Point defects in crystals that contain tellurium and their change in volume per atom and maximum gap near the Fermi level

Here we compare 14 point defects in crystals that contain tellurium. For each, the table gives the change in volume per atom and maximum gap near the Fermi level. These were calculated with PBEsol, using the unnamed code.

| crystal | crystal structure | defect | change in volume (%) | max. gap near the Fermi level (eV) |
|---|---|---|---|---|
| Zn2TeSe | P3m1 | P-doped, cell of 36 atoms | -2.3 | 0.6 |
| Pb8Te3Se5 | P2/m | Al-doped, cell of 32 atoms | -1.9 | 0.3 |
| TaCu3Te4 | P-43m | Se-doped, cell of 32 atoms | -0.8 | 1.0 |
| Pb7Te2S5 | C2/m | Sb-doped, cell of 28 atoms | -0.7 | 0.3 |
| Sr5TeSe4 | I4/m | S-doped, cell of 40 atoms | -0.5 | 1.9 |
| KInTe2 | I4/mcm | Ti-doped, cell of 32 atoms | -0.4 | 0.9 |
| Mg2InAgTe4 | I-42m | Ge-doped, cell of 32 atoms | -0.4 | 0.4 |
| Zn3Cd2Te2S3 | R3m | Cl-doped, cell of 40 atoms | 0.0 | 0.3 |
| Zn4BeTe2Se3 | Imm2 | Al-doped, cell of 30 atoms | 1.3 | 1.1 |
| ZnTe | wurtzite | I-doped, cell of 36 atoms | 1.5 | 1.2 |
| ZnCdTeSe | Cm | 16.7% Al | 1.7 | 0.2 |
| Mg2Zn4Te3S3 | Cm | In-doped, cell of 36 atoms | 2.3 | 0.7 |
| Mg2Zn2Hg3Te7 | Cm | In-doped, cell of 28 atoms | 2.7 | 0.3 |
| LiInTe2 | I-42d | Pb-doped, cell of 32 atoms | 4.2 | 0.7 |

Compare the change in volume per atom with the maximum gap near the Fermi level. No clear pattern connects the two in this table. The range of the change in volume per atom runs from -2.3 % for P-doped Zn2TeSe to 4.2 % for Pb-doped LiInTe2.